## Comparing crystals of space group P3m1 that contain sulfur by density, lattice parameter a and minimum direct gap

In this example, SIESTA 5.4.2 and optB88-vdW were used to calculate the density, lattice parameter a and minimum direct gap for 17 crystals of space group P3m1 that contain sulfur, and the results are collected in the table below. The mean atomic mass in the table is not a calculated result. It follows directly from the chemical formula.

```
crystal     mean atomic mass (u)  density (g/cm³)  a (Å)  minimum direct gap (eV)
HgPbS2                     118.0             6.21  4.288                     1.11
Mg2Cd2TeS3                  62.2             3.83  4.239                     0.34
CdHgS2                      94.3             5.84  4.229                     0.26
Mg3HgSeS3                   56.1             3.71  4.144                     0.91
GaIn3Te2S2                  91.7             4.94  4.117                     0.26
Zn6Te2Se3S                  76.4             5.16  4.114                     0.38
Zn2Cd3HgS6                  71.7             4.90  4.077                     0.75
In4Se3S                     91.0             5.04  4.077                     0.20
Zn2CdHgS4                   71.5             5.07  4.024                     0.63
Ga4Te2SeS                   80.6             4.81  3.970                     0.44
Ga2In2Se3S                  79.8             4.80  3.936                     0.31
Al4Te2SeS                   59.3             3.52  3.933                     1.24
Zn3SeS2                     56.5             4.36  3.931                     1.38
Al4Se3S                     47.1             3.12  3.760                     2.03
Be2CdHgS4                   57.4             4.80  3.751                     0.72
ZrSeS                       67.4             4.58  3.745                     1.21
ZrHfSeS3                    74.1             5.32  3.684                     1.22
```

The highest density belongs to HgPbS2, at 6.21 g/cm³. At the other end sits Al4Se3S, whose density of 3.12 g/cm³ is the lowest in the table. As a general pattern, the density tends to be higher where the mean atomic mass is higher. Some crystals may not follow it. Looking closely, GaIn3Te2S2 and ZrHfSeS3 do not fit the pattern. The mean atomic mass is 91.7 u for GaIn3Te2S2 and 74.1 u for ZrHfSeS3, while the density is 4.94 g/cm³ for GaIn3Te2S2 and 5.32 g/cm³ for ZrHfSeS3, so the density of GaIn3Te2S2 is lower. The atoms of GaIn3Te2S2 are heavier, yet GaIn3Te2S2 is the less dense of the two. The reason is that they take up more room: 30.85 Å³ per atom against 23.12 Å³ for ZrHfSeS3. Density is mean atomic mass divided by volume per atom, so the extra volume more than makes up for the extra mass.

These results do not tell us which of the crystals can be made. Some of them have only ever existed on paper.